Crystals of two elements and their minimum direct gap, density and mean nearest-neighbour distance

Below you will find 8 crystals of two elements. Their minimum direct gap, density and mean nearest-neighbour distance were computed with r2SCAN in VASP. We list the mean atomic mass for reference. It is obtained from the formula alone.

| crystal | minimum direct gap (eV) | mean atomic mass (u) | density (g/cm³) | mean nearest-neighbour distance (Å) |
|---|---|---|---|---|
| MgF2 (Pa-3) | 8.1 | 20.8 | 3.48 | 2.0088 |
| CaH2 (Pnma) | 4.2 | 14.0 | 1.97 | 2.2897 |
| MgSe (NiAs type) | 3.3 | 51.6 | 4.19 | 2.7351 |
| Ge3N4 (P31c) | 2.8 | 39.1 | 5.22 | 1.8341 |
| TlBr (rock salt) | 2.5 | 142.1 | 6.33 | 3.3406 |
| GeSe2 (I-42d) | 2.2 | 76.9 | 4.53 | 2.3729 |
| CdAs2 (I4_122) | 1.2 | 87.4 | 5.70 | 2.5374 |
| SiGe7 (P-4m2) | 0.7 | 67.1 | 4.97 | 2.4357 |

The density ranges from 1.97 g/cm³ for CaH2 up to 6.33 g/cm³ for TlBr. Crystals with a higher mean atomic mass tend to have a higher density as well, though not in every case. An example that breaks the pattern: GeSe2 (mean atomic mass 76.9 u, density 4.53 g/cm³) and Ge3N4 (mean atomic mass 39.1 u, density 5.22 g/cm³). Although the mean atomic mass of GeSe2 is higher, its density is lower. Density is mean atomic mass over volume per atom, so heavier atoms can be outweighed by a larger volume. That is what happens for GeSe2: its volume per atom is 28.166 Å³, against 12.436 Å³ for Ge3N4, and this makes it the less dense crystal.